# Computed band gap and volume per atom of crystals of space group P3m1

For 10 crystals of space group P3m1, the band gap and volume per atom were calculated with HSE06, using VASP, and are given in the following table.

\begin{tabular}{lrr}
\hline
crystal & band gap (eV) & volume per atom (Å³) \\
\hline
Zn3Se2S & 2.46 & 22.1 \\
AlBPN & 2.06 & 11.4 \\
SiGe & 1.08 & 21.3 \\
AlAgTe2 & 0.53 & 26.9 \\
GaBN2 & 4.91 & 8.5 \\
Mg2ZnAs2 & 1.05 & 20.1 \\
ScAl3N4 & 4.33 & 11.3 \\
ScBN2 & 3.36 & 10.1 \\
AlAgO2 & 2.73 & 10.7 \\
Al5InSb6 & 1.20 & 30.3 \\
\hline
\end{tabular}

With respect to the volume per atom, the extremes are Al5InSb6 at 30.3 Å³ and GaBN2 at 8.5 Å³. A larger volume per atom goes, as a rule, with a smaller band gap. The tendency does not hold for Zn3Se2S and Mg2ZnAs2. With a volume per atom of 22.1 Å³, Zn3Se2S exceeds Mg2ZnAs2 (20.1 Å³), but the band gap of Zn3Se2S, 2.46 eV, is larger than that of Mg2ZnAs2, 1.05 eV. For AlBPN and ScAl3N4, nearly equal values of volume per atom (11.4 Å³, 11.3 Å³) are accompanied by clearly different values of band gap (2.06 eV, 4.33 eV). A mean volume per atom of 10.3 Å³ is found for the 4 crystals that contain nitrogen, and one of 21.9 Å³ for the rest.